A look at crystals of space group P6_3mc that contain carbon through their density and volume per atom

What follows is a table of 8 crystals of space group P6_3mc that contain carbon. For each, the density and volume per atom come from calculations with PBEsol, carried out in GPAW 26.7.0.

```
crystal,density (g/cm³),volume per atom (Å³)
VBC2,4.1,8.8
NbBC2,5.3,10.0
GeC,5.9,12.0
NbInC2,6.4,15.0
TaBC2,8.7,10.3
GePb3C2,8.9,22.3
TaC,11.6,13.8
WC,13.1,12.4
```

There is a general tendency in the table for a larger volume per atom to go along with a higher density. One exception is NbInC2. Its volume per atom of 15.0 Å³ is larger than the 12.4 Å³ of WC, but its density, at 6.4 g/cm³, is lower than that of WC, at 13.1 g/cm³. A simple relation links these quantities. The density equals the mean atomic mass over the volume per atom, and when these are given in u and Å³, a factor of 1.6605 converts the result to g/cm³.